**Computed values of mean nearest-neighbour distance and density for crystals of three elements**

Calculations with PET-MAD-S 1.6, run in UPET, provide the mean nearest-neighbour distance and density of the 8 crystals of three elements listed below. Unlike the other columns, the mean atomic mass is determined by the formula alone and was not calculated.

```json
[
  {"crystal": "CsBrF6 (R-3)", "mean atomic mass (u)": 40.85, "mean nearest-neighbour distance (Å)": 2.036, "density (g/cm³)": 3.8},
  {"crystal": "MoSi3C4 (P3m1)", "mean atomic mass (u)": 28.53, "mean nearest-neighbour distance (Å)": 1.899, "density (g/cm³)": 4.3},
  {"crystal": "Cu2PF (R-3m)", "mean atomic mass (u)": 44.27, "mean nearest-neighbour distance (Å)": 2.326, "density (g/cm³)": 5.9},
  {"crystal": "In2PbO4 (Ama2)", "mean atomic mass (u)": 71.55, "mean nearest-neighbour distance (Å)": 2.076, "density (g/cm³)": 6.5},
  {"crystal": "Tl3SbS3 (R3m)", "mean atomic mass (u)": 118.73, "mean nearest-neighbour distance (Å)": 2.701, "density (g/cm³)": 6.8},
  {"crystal": "YGa4N5 (R-3m)", "mean atomic mass (u)": 43.78, "mean nearest-neighbour distance (Å)": 2.166, "density (g/cm³)": 7.0},
  {"crystal": "Zr3HfO8 (I-42m)", "mean atomic mass (u)": 48.35, "mean nearest-neighbour distance (Å)": 2.066, "density (g/cm³)": 7.1},
  {"crystal": "TaMoN2 (P-3m1)", "mean atomic mass (u)": 76.23, "mean nearest-neighbour distance (Å)": 2.203, "density (g/cm³)": 12.2}
]
```

At the upper end of the range of mean nearest-neighbour distances stands Tl3SbS3 with 2.701 Å, and at the lower end MoSi3C4 with 1.899 Å. As a rule, those crystals whose mean nearest-neighbour distance is larger also have a mean atomic mass that is higher. An exception is Cu2PF compared with In2PbO4. Its mean nearest-neighbour distance is larger: 2.326 Å versus 2.076 Å. Its mean atomic mass is lower: 44.27 u versus 71.55 u.